## Calculated surface energy and mean nearest-neighbour distance for films that contain nickel

Listed here are 19 films that contain nickel with their surface energy and mean nearest-neighbour distance, as calculated with PET-OMat-S in UPET.

| crystal | crystal structure | film | surface energy (J/m²) | mean nearest-neighbour distance (Å) |
|---|---|---|---|---|
| FeCo2NiB2(110) | Fmm2 | 7.2 Å | 2.433 | 2.03 |
| FeCoNi(11-20) | P3m1 | 6.2 Å | 2.381 | 2.39 |
| MnFeNi2(110) | P4mm | 5.2 Å | 2.349 | 2.45 |
| NiMoO4(110) | Cmcm | 14.1 Å | 2.307 | 1.82 |
| MnFe2Ni3(110) | Pmmm | 8.1 Å | 2.029 | 2.46 |
| NiCu(110) | P4/mmm | 3.5 Å | 2.000 | 2.42 |
| TaAlNiRu(110) | P4mm | 8.4 Å | 1.893 | 2.54 |
| Al3NiRu(110) | I4mm | 4.4 Å | 1.663 | 2.49 |
| NiSi(010) | Pmmn | 11.4 Å | 1.649 | 2.32 |
| HfNi4As2(001) | P4_2/mnm | 5.6 Å | 1.556 | 2.38 |
| AlNi(110) | CsCl type | 8.1 Å | 1.554 | 2.45 |
| TiAl3NiPt(010) | Amm2 | 3.9 Å | 1.520 | 2.53 |
| CoNi2Si6(10-10) | P-3m1 | 6.6 Å | 1.486 | 2.29 |
| Ni2SiGe(010) | P2_1/m | 5.0 Å | 1.462 | 2.28 |
| Ni2RuSi6(100) | I4/mmm | 3.9 Å | 1.284 | 2.34 |
| Al2Ni(010) | P2_1/m | 5.6 Å | 1.104 | 2.38 |
| La3Ni2B2N3(100) | I4/mmm | 3.7 Å | 1.074 | 1.91 |
| Al7Ni(11-20) | P-6m2 | 7.1 Å | 0.924 | 2.62 |
| MnNi2Ge2(001) | Cmcm | 5.0 Å | 0.840 | 2.41 |

I find no clear connection between mean nearest-neighbour distance and surface energy among these crystals. Taking only the 4 crystals that contain iron, I get a mean surface energy of 2.298 J/m². For the rest the mean is 1.488 J/m².